## Debye temperature, maximum zone-centre phonon frequency without LO shift, lattice parameter a and Poisson's ratio of crystals of space group P4mm that contain germanium

This record gives calculated Debye temperature, maximum zone-centre phonon frequency without LO shift, lattice parameter a and Poisson's ratio for 13 crystals of space group P4mm that contain germanium. The calculations were run in the unnamed code with PBEsol.

```
crystal	elastic Debye temperature (K)	max. phonon at Γ, no LO shift (cm⁻¹)	a (Å)	Poisson's ratio
Pt2SiGe	306	332	3.46	0.33
Ni2Ir2SiGe	307	437	3.54	0.39
Ni2Pt2SiGe	310	434	3.57	0.37
IrRuSiGe	319	395	2.90	0.38
VIrRuGe	365	299	2.84	0.35
TiTaGe2	387	318	3.47	0.26
TiWGe2	404	333	3.37	0.27
TiMoGe2	455	343	3.36	0.27
TaWSi2Ge2	514	358	3.28	0.18
W2Si3Ge	572	438	3.23	0.17
WMoSi2Ge2	575	376	3.25	0.18
NbWSi3Ge	589	407	3.25	0.18
Mo2Si3Ge	686	425	3.22	0.17
```

- A higher Poisson's ratio mostly went together with a lower Debye temperature.
- The trend did not hold for IrRuSiGe compared with Pt2SiGe. Although IrRuSiGe had the higher Poisson's ratio (0.38 versus 0.33), its Debye temperature (319 K) was higher than that of Pt2SiGe (306 K).
- The tendency also failed for NbWSi3Ge compared with W2Si3Ge. The Poisson's ratio was higher for NbWSi3Ge, at 0.18 against 0.17 for W2Si3Ge, and yet the Debye temperature of NbWSi3Ge, at 589 K, was higher than the 572 K of W2Si3Ge.
- A mean Poisson's ratio of 0.37 was found for the 3 crystals that contain iridium, compared with 0.24 for the remainder.